# Computed minimum direct gaps for crystals that contain oxygen

Using LDA+U in SIESTA 5.4.2, we calculated the minimum direct gaps of 14 crystals that contain oxygen, and the results are listed below. For the record, r2SCAN was used to relax the crystal structures before these values were calculated. For mean atomic mass, the formula is all that is needed, so this column is not a calculated property.

| crystal | structure | minimum direct gap (eV) | mean atomic mass (u) |
|---|---|---|---|
| ZrTiPb2O6 | Amm2 | 2.817 | 64.95 |
| HfWO5 | I4mm | 1.334 | 63.19 |
| Ti3Bi4O12 | I4/mmm | 2.200 | 61.66 |
| Ba2HfTiO6 | P4/mmm | 2.648 | 59.70 |
| MgHf2O5 | Cmcm | 4.844 | 57.66 |
| WSnO5 | I4mm | 2.020 | 54.65 |
| Ba2SrZr3O9 | P4/mmm | 3.333 | 52.00 |
| Ba2ZrTiO6 | P4/mmm | 2.543 | 50.97 |
| ZrWO5 | I4mm | 1.215 | 50.72 |
| BaHfAl2O6 | R32 | 3.192 | 46.58 |
| TiWO5 | I4mm | 0.774 | 44.53 |
| Sr2TiSnO6 | Pmm2 | 2.930 | 43.78 |
| BaZrAl2O6 | R32 | 3.068 | 37.85 |
| TiSi2GeO8 | P-1 | 1.925 | 25.39 |

No clear pattern connects mean atomic mass with minimum direct gap across the table. Despite nearly matching mean atomic mass (44.53 u for TiWO5, 43.78 u for Sr2TiSnO6), the two differ clearly in minimum direct gap, with 0.774 eV and 2.930 eV. The table spans minimum direct gap values from 0.774 eV for TiWO5 up to 4.844 eV for MgHf2O5.